Crystals of space group I4/mmm that contain silicon and their calculated lattice parameter a, longitudinal speed of sound and density

The entries in the table are the lattice parameter a, longitudinal speed of sound and density of 6 crystals of space group I4/mmm that contain silicon, computed with PBE in VASP.

```
crystal    a (Å)  longitudinal speed of sound (km/s)  density (g/cm³)
MnSi2     3.1032                               8.247              5.2
WSi2      3.2292                               6.967              9.7
CoSi2     3.2006                               7.143              5.3
Pd2Si     3.9836                               5.011              8.5
CrSi2     3.0803                               9.173              5.0
Ni2RuSi6  3.8925                               6.487              5.1
```

The crystal ranked first by longitudinal speed of sound is last by lattice parameter a, and so on through the whole table.